Crystals of space group P-6m2 compared by elastic constant C12, elastic constant C13 and transverse speed of sound

This table covers 9 crystals of space group P-6m2 and gives elastic constant C12, elastic constant C13 and transverse speed of sound for each. The values come from r2SCAN calculations run in the unnamed plane-wave code.

| crystal | C12 (GPa) | C13 (GPa) | transverse speed of sound (km/s) |
|---|---|---|---|
| CuIr3 | 200.35 | 194.17 | 2.591 |
| HfNb2WN4 | 209.21 | 177.56 | 3.947 |
| HfNb3N4 | 196.47 | 152.09 | 4.479 |
| Ta3VN4 | 197.42 | 143.34 | 4.402 |
| TiNbCo6 | 174.70 | 142.28 | 3.722 |
| Ni3Cu3Sn2 | 119.20 | 115.65 | 2.448 |
| Cu3Pd3Sn2 | 113.28 | 111.45 | 2.100 |
| TiNbN2 | 185.02 | 109.76 | 5.169 |
| Ga2InCuO4 | 93.88 | 78.41 | 3.303 |

Sort the rows by elastic constant C12, and the elastic constant C13 mostly rises along with it. TiNbN2 and Ni3Cu3Sn2 go against this. TiNbN2 has the higher elastic constant C12 (185.02 GPa against 119.20 GPa) but the lower elastic constant C13 (109.76 GPa against 115.65 GPa).